Net spin moments per atom for a set of crystals that contain vanadium

Listed are 7 crystals that contain vanadium together with their net spin moments per atom. The numbers come from calculations with r2SCAN+rVV10, run in the unnamed code. Be aware that the structures were not relaxed with the same method. The relaxation was done earlier with PBE+D3(BJ). The mean atomic mass in the table is taken from the formula, not from the calculations.

```
crystal           net moment per atom (μB)  mean atomic mass (u)
VClO (Pmmn)                           0.67                 34.13
VPSe2S2 (P3m1)                        0.16                 50.66
VReSeS3 (P3m1)                        0.20                 68.72
VReMo2S8 (P-6m2)                      0.13                 57.13
VWTe2S2 (P3m1)                        0.15                 92.35
VMoSe3S (P3m1)                        0.16                 69.31
LiV2O5 (Pmmn)                         0.12                 23.60
```

The mean atomic mass does not appear to depend in any clear way on the net spin moment per atom for these crystals. At 0.67 μB, VClO tops the table in net spin moment per atom, while LiV2O5 sits at the bottom with 0.12 μB.